Below are 17 point defects in crystals that contain carbon with their density of states near the Fermi level and substitution energy, each calculated with PBEsol using VASP 6.6.1.

```
crystal     crystal structure                                                              defect  DOS within 0.4 eV of the Fermi level (states/eV per atom)  substitution energy (eV)
LiC6                   P6/mmm  Cu-doped, −3% biaxial strain in the (0001) plane, cell of 42 atoms                                                      0.161                     2.817
Si2GeSnC2                Imm2                                          Ga-doped, cell of 30 atoms                                                      0.153                     0.559
Ti5Si3C              P6_3/mcm                                          Zr-doped, cell of 36 atoms                                                      0.569                     0.698
WMo3C4                   Imm2                                          Ti-doped, cell of 32 atoms                                                      0.281                     0.136
Hf2HC                    R-3m                                           O-doped, cell of 28 atoms                                                      0.431                    -2.954
TaC                 rock salt                                          Mo-doped, cell of 32 atoms                                                      0.322                     1.428
WMo2C3                  P-6m2                                          Nb-doped, cell of 24 atoms                                                      0.249                    -0.048
Si3Ge2SnC2                R3m                                          Ga-doped, cell of 32 atoms                                                      0.137                    -0.841
ZrC                 rock salt                                          Bi-doped, cell of 32 atoms                                                      0.242                     7.469
Nb2PC                P6_3/mmc                                          As-doped, cell of 32 atoms                                                      0.341                     0.670
Nb2C                CdI2 type   B-doped, −1% biaxial strain in the (0001) plane, cell of 27 atoms                                                      0.514                     0.761
NbSi4C5                  Imm2                                           P-doped, cell of 50 atoms                                                      0.233                     0.805
ZrWCO                     R3m                                          Ti-doped, cell of 28 atoms                                                      0.326                    -0.163
TaNbCN                    R3m                                           W-doped, cell of 28 atoms                                                      0.300                     1.929
Si2GeC                   Pmm2                                           O-doped, cell of 32 atoms                                                      0.117                    -3.482
HfTa2C3                I4/mmm                                          Zr-doped, cell of 30 atoms                                                      0.291                     0.262
Ta2AlC               P6_3/mmc                                          Zn-doped, cell of 32 atoms                                                      0.318                     0.527
```

Across the table, the substitution energy does not follow the density of states near the Fermi level in any obvious way. The 3 crystals that contain germanium have a mean density of states near the Fermi level of 0.136 states/eV per atom, and the others one of 0.327 states/eV per atom. Defects are taken as neutral, and atoms removed or added are exchanged with the pure elements.